# Results for films that contain sulfur: electron affinity, ionisation energy and minimum direct gap

The table below lists electron affinity, ionisation energy and minimum direct gap for 12 films that contain sulfur. All values were calculated with LDA in PySCF 2.15.1. The input structures had already been relaxed using PBEsol.

```
crystal            crystal structure    film  electron affinity (eV)  ionisation energy (eV)  minimum direct gap (eV)
Ge2SnS3(11-20)                  P3m1   3.8 Å                    4.18                   5.231                      1.4
Cd2SnPb2S5(11-20)                R3m   8.0 Å                    3.77                   5.030                      1.3
SnPbSeS(11-20)                   R3m   4.2 Å                    3.73                   4.948                      1.4
Pb2TeS(110)                   P4/mmm  12.6 Å                    4.14                   4.623                      0.5
Sn2PbS3(11-20)                 P-3m1   8.2 Å                    3.88                   4.670                      0.9
Pb2SeS(100)                   Pmn2_1   4.3 Å                    3.60                   5.035                      1.6
Hg5Se4S(11-20)                   R3m   6.5 Å                    4.84                   5.495                      0.7
Ge2SeS(010)                       Cm   5.8 Å                    4.55                   5.125                      0.8
GeSn4Te2S3(010)                  R3m   6.2 Å                    4.31                   4.790                      0.6
Sn3Se2S(10-10)                 P-3m1  10.8 Å                    4.58                   4.809                      0.2
In2CS(11-20)                    P3m1   7.6 Å                    4.85                   5.302                      0.5
Cd2SeS(11-20)                   P3m1   4.2 Å                    3.90                   6.169                      2.3
```

Sorting by electron affinity roughly reverses the order by minimum direct gap. A larger electron affinity mostly means a smaller minimum direct gap. The trend fails for Ge2SeS(010) and Pb2TeS(110). Of the two, Ge2SeS(010) has the larger electron affinity, at 4.55 eV against 4.14 eV. Yet its minimum direct gap of 0.8 eV is larger than the 0.5 eV of Pb2TeS(110). The minimum direct gap of Cd2SeS(11-20) is the largest in the set (2.3 eV). The minimum direct gap of Sn3Se2S(10-10) is the smallest (0.2 eV).